# Survey of crystals of three elements: Fermi velocity and degree of spin polarisation near the Fermi level

Below are 9 crystals of three elements with their Fermi velocity and degree of spin polarisation near the Fermi level. Every value comes from an SCAN calculation in GPAW 26.7.0. The geometries are those obtained by relaxing each crystal with PBE.

| crystal | mean Fermi velocity (×10⁵ m/s) | degree of spin polarisation (%) |
|---|---|---|
| AlCoCu (half-Heusler) | 3.12 | 64.01 |
| V2SeS (P-6m2) | 3.18 | 13.15 |
| CoBC (P-6m2) | 3.44 | 74.60 |
| Co2IrRu (P4/mmm) | 3.60 | 8.94 |
| CrCdTe2 (R3m) | 3.81 | 100.00 |
| MnCrTe2 (R3m) | 4.21 | 100.00 |
| MnMoP2 (P-3m1) | 4.29 | 1.62 |
| AlCoCu (P3m1) | 4.37 | 13.30 |
| TiAl2Ag (Heusler) | 4.44 | 26.13 |

Sorting by Fermi velocity leaves the degree of spin polarisation near the Fermi level without a recognisable pattern.